Calculated minimum optical phonon frequency, maximum zone-centre phonon frequency without LO shift and lattice parameter a, crystals with the antifluorite structure

Here we collect minimum optical phonon frequency, maximum zone-centre phonon frequency without LO shift and lattice parameter a of 17 crystals with the antifluorite structure, each value calculated with PET-MAD-S 1.6 using UPET.

```
crystal  min. optical phonon at Γ (cm⁻¹)  max. phonon at Γ, no LO shift (cm⁻¹)  a (Å)
Rb2Te                                 73                                  83.9  8.521
Rb2Se                                 76                                  99.9  8.036
Rb2S                                  80                                 146.5  7.756
In2Ge                                 98                                 118.6  6.827
Mg2Sn                                188                                 220.7  6.751
Ag2Pb                                 72                                 117.5  6.687
Hf2Pd                                150                                 164.6  6.399
Cd2Pt                                125                                 136.2  6.387
Zn2Sn                                113                                 135.8  6.345
Mg2Si                                270                                 283.0  6.330
Mg2Pd                                181                                 253.8  6.287
Ga2Au                                134                                 141.4  6.092
Zn2Ge                                135                                 145.9  5.974
Ga2Pt                                158                                 159.9  5.948
Al2Pd                                233                                 273.3  5.917
Li2S                                 331                                 373.1  5.689
Li2O                                 465                                 562.6  4.572
```

Among these crystals, Rb2Te shows the largest lattice parameter a (8.521 Å), while Li2O shows the smallest (4.572 Å). The table shows the lattice parameter a mostly running against the minimum optical phonon frequency: higher minimum optical phonon frequency, smaller lattice parameter a. Mg2Sn and Ga2Au do not fit the tendency. With the higher minimum optical phonon frequency (188 cm⁻¹ against 134 cm⁻¹), Mg2Sn still has the larger lattice parameter a (6.751 Å against 6.092 Å). The lattice parameter a climbs steadily down the group: Rb2S 7.756 Å, Rb2Se 8.036 Å, Rb2Te 8.521 Å. Only one element differs between neighbours.